**Computed Young's modulus, band gap and Debye temperature: crystals of space group Pnma**

The table lists Young's modulus, band gap and Debye temperature for 9 crystals of space group Pnma, calculated with PBEsol in the unnamed plane-wave code.

```
crystal  Young's modulus (GPa)  band gap (eV)  elastic Debye temperature (K)
PdGe                       138           0.00                         311.92
BaZrS3                      80           0.59                         303.46
CaCuBi                      78           0.00                         235.54
LaLuSe3                     72           1.65                         223.10
LaYSe3                      62           1.67                         225.01
ThPd                        60           0.00                         157.01
TlAgSe                      39           0.39                         145.92
TlAgS                       34           0.25                         146.32
AgSbSe                      32           0.00                         151.94
```

Among the 4 crystals that contain selenium, the mean band gap is 0.93 eV. Among the others it is 0.17 eV. No clear trend links the band gap to the Young's modulus in these crystals.